VASP 6.6.1 calculations at the r2SCAN level gave the minimum direct gap and electron affinity of 11 films with (0001) faces shown in the table. Structural relaxation had been carried out beforehand with PBE.

```
crystal        crystal structure                               film  minimum direct gap (eV)  electron affinity (eV)
AlGaO3(0001)                 R-3                             17.9 Å                     4.22                     2.7
MgO(0001)               P6_3/mmc                              6.3 Å                     4.13                     1.9
SiO2(0001)                P3_121                              5.5 Å                     4.01                     4.8
GeO2(0001)                P3_121                             13.4 Å                     4.00                     5.0
Y2O3(0001)                  R-3c                              5.1 Å                     2.98                     0.9
Si2SeO3(0001)                  –             7 Å, Se at the surface                     2.79                     4.0
SiGe(0001)                  R-3m                    6.5 Å, H-capped                     1.64                     3.3
Te(0001)                  P3_121                              6.0 Å                     1.02                     5.3
Rh2O3(0001)                 R-3c                              9.3 Å                     0.69                     4.5
Sn3N4(0001)               P6_3/m                              6.9 Å                     0.50                     5.6
Ge3Cl(0001)                    –  10 Å, H-capped, Cl at the surface                     0.23                     5.9
```

Crystals with a larger minimum direct gap mostly have a smaller electron affinity. The trend is broken by SiO2(0001) and SiGe(0001). With 4.01 eV, SiO2(0001) has a larger minimum direct gap than SiGe(0001) with 1.64 eV, but the electron affinity of SiO2(0001) (4.8 eV) is larger than that of SiGe(0001) (3.3 eV). AlGaO3(0001) and Y2O3(0001) form another exception. Although AlGaO3(0001) has a larger minimum direct gap than Y2O3(0001) (4.22 eV and 2.98 eV), the electron affinity of AlGaO3(0001) (2.7 eV) is larger than that of Y2O3(0001) (0.9 eV).